Consider the 9 point defects in crystals that contain germanium in the table below, whose density of states near the Fermi level and change in volume per atom have been obtained from r2SCAN calculations run in the unnamed code.

| crystal | crystal structure | defect | DOS within 0.4 eV of the Fermi level (states/eV per atom) | change in volume (%) |
|---|---|---|---|---|
| Ge | R-3 | B-doped, cell of 32 atoms | 0.1 | -3.054 |
| Si3Ge4Sn | Cm | B-doped, cell of 32 atoms | 0.1 | -2.675 |
| GeSn6C5 | P3m1 | P-doped, cell of 36 atoms | 0.1 | -1.991 |
| FeCo2Ge | Heusler | 25% Ni | 0.4 | -0.663 |
| WSiGe | Cm | Al-doped, cell of 45 atoms | 0.2 | -0.103 |
| GeC | Imm2 | Ga-doped, cell of 30 atoms | 0.2 | -0.052 |
| NiGe | Pnma | As-doped, cell of 32 atoms | 0.3 | 0.269 |
| V3Ge | Pm-3n | W-doped, cell of 32 atoms | 1.1 | 0.639 |
| SiGe4Sn2Pb | Pm | 25% Bi | 0.3 | 2.326 |

The change in volume per atom ranges from -3.054 % for B-doped Ge up to 2.326 % for SiGe4Sn2Pb with 25% Bi. As a rule, though not without exceptions, a larger change in volume per atom goes together with a higher density of states near the Fermi level in this table. Ga-doped GeC and FeCo2Ge with 25% Ni go against this tendency. Ga-doped GeC has the larger change in volume per atom (-0.052 % against -0.663 %), yet its density of states near the Fermi level is lower: 0.2 states/eV per atom against 0.4 states/eV per atom.